# Mean nearest-neighbour distance, density, band gap and effective electron mass for a set of crystals of space group Cm that contain arsenic

For 11 crystals of space group Cm that contain arsenic, the table gives the mean nearest-neighbour distance, density, band gap and effective electron mass as obtained from r2SCAN calculations carried out with VASP.

```
crystal,mean nearest-neighbour distance (Å),density (g/cm³),band gap (eV),electron mass (mₑ)
Al6Sb3AsP2,2.4622,3.666,0.9,0.34
Al5Sb4As,2.5941,4.118,1.3,0.33
Al3InSb3As,2.6003,4.552,0.7,0.12
Al3In3As5P,2.4780,4.596,1.2,0.10
Al3Ga3Sb2As4,2.4872,4.648,1.0,0.10
Ga2In4AsP5,2.4355,4.736,1.1,0.08
AlGa3InAs4P,2.4413,4.860,1.0,0.07
Al3GaIn2Sb2As4,2.5187,4.792,1.0,0.07
Ga5As4P,2.4172,5.077,1.2,0.07
AlGa4SbAs4,2.4721,5.051,0.7,0.06
AlGa4Sb4As,2.5826,5.201,0.6,0.04
```

Crystals with a larger effective electron mass tend to have a lower density, although the trend is not without exceptions. The trend does not hold for Ga5As4P and AlGa4SbAs4. With 0.07 mₑ, Ga5As4P has the larger effective electron mass (against 0.06 mₑ for AlGa4SbAs4), but its density is higher: 5.077 g/cm³ against 5.051 g/cm³. Among the entries, 7 crystals contain gallium. Their density averages 4.909 g/cm³, while the others average 4.233 g/cm³.